Table of densities of states near the Fermi level for crystals that contain tin

Listed below are 6 crystals that contain tin with their densities of states near the Fermi level, as obtained from optB86b-vdW+SOC calculations in VASP. The crystal structures were relaxed beforehand with r2SCAN. The mean atomic mass derives from the composition alone and was not part of the calculations.

```
crystal    structure  DOS within 0.2 eV of the Fermi level (states/eV per atom)  mean atomic mass (u)
Ti6AlSnC2      Fm-3m                                                       0.74                    46
AlFe6SnC2      Fm-3m                                                       1.20                    50
MnPd2Sn      Heusler                                                       0.48                    97
MnAg2Sn      Heusler                                                       0.37                    97
MnPt2Sn      Heusler                                                       0.54                   141
MnAu2Sn      Heusler                                                       0.34                   142
```

A higher mean atomic mass mostly goes with a lower density of states near the Fermi level in this set. An exception is MnPt2Sn: its mean atomic mass is higher than that of MnAg2Sn (141 u against 97 u), but its density of states near the Fermi level is higher (0.54 states/eV per atom against 0.37 states/eV per atom). The density of states near the Fermi level is highest for AlFe6SnC2 (1.20 states/eV per atom) and lowest for MnAu2Sn (0.34 states/eV per atom).